For 6 crystals of space group F-43m that contain antimony, the table lists formation energy and band gap. These are calculated values, obtained with PBE in GPAW. I worked out the mean atomic mass from each formula, so it isn't a product of the calculations. Bear in mind that PBE generally gives band gaps smaller than those measured.

| crystal | mean atomic mass (u) | formation energy (eV/atom) | band gap (eV) |
|---|---|---|---|
| GaInSb2 | 107 | -0.13 | 0.00 |
| AlGa6InSb8 | 96 | -0.16 | 0.00 |
| GaAlSb2 | 85 | -0.17 | 0.16 |
| Li2CuSb | 50 | -0.43 | 0.46 |
| Li2PtSb | 83 | -0.67 | 0.00 |
| BaCaYSbO6 | 48 | -2.58 | 3.51 |

The table suggests that the band gap tends to be smaller in crystals whose mean atomic mass is higher, at least as a rule. GaAlSb2 has a higher mean atomic mass than Li2PtSb (85 u against 83 u), but its band gap, 0.16 eV, is larger than that of Li2PtSb, 0.00 eV. Averaged over the 3 crystals that contain gallium, the band gap is 0.05 eV. For the others it is 1.32 eV.